# Calculated net spin moment per atom and density of states near the Fermi level of films with (001) faces

For each of 11 films with (001) faces, the table gives the net spin moment per atom and density of states near the Fermi level as calculated with PBE in FLEUR MaX-R8.1. Before these calculations, the crystal structures were relaxed with PBEsol.

| crystal | crystal structure | film | net moment per atom (μB) | DOS within 0.2 eV of the Fermi level (states/eV per atom) |
|---|---|---|---|---|
| Co4Ni2Pd3(001) | – | 12 Å, Ni at the surface | 1.1 | 1.4 |
| MgFe2O3(001) | I4/mmm | 19.3 Å | 1.3 | 0.5 |
| CoCu(001) | – | 7 Å, Co at the surface | 0.9 | 1.2 |
| MnS(001) | – | 12 Å, Mn at the surface | 2.1 | 0.6 |
| Co3Ru2(001) | – | 9 Å, Ru at the surface | 0.9 | 1.4 |
| Ni(001) | fcc | 5.2 Å | 0.7 | 1.6 |
| Co2PdPt(001) | – | 9 Å, Pt at the surface | 1.2 | 1.1 |
| Ni4Pd2Pt3(001) | – | 12 Å, Pd at the surface | 0.5 | 1.5 |
| Ni2Cu(001) | – | 10 Å, Cu at the surface | 0.3 | 1.2 |
| Co2PtIr(001) | – | 9 Å, Pt at the surface | 1.0 | 1.5 |
| Co2PdRh(001) | – | 9 Å, Rh at the surface | 1.3 | 1.2 |

On the whole, a larger net spin moment per atom goes with a lower density of states near the Fermi level. One departure from the tendency involves Co2PtIr(001) and Ni2Cu(001). Although Co2PtIr(001) has the larger net spin moment per atom of the two, at 1.0 μB against 0.3 μB, its density of states near the Fermi level of 1.5 states/eV per atom is higher than the 1.2 states/eV per atom of Ni2Cu(001). The mean net spin moment per atom is 0.7 μB for the 4 crystals that contain nickel and 1.2 μB for the remainder.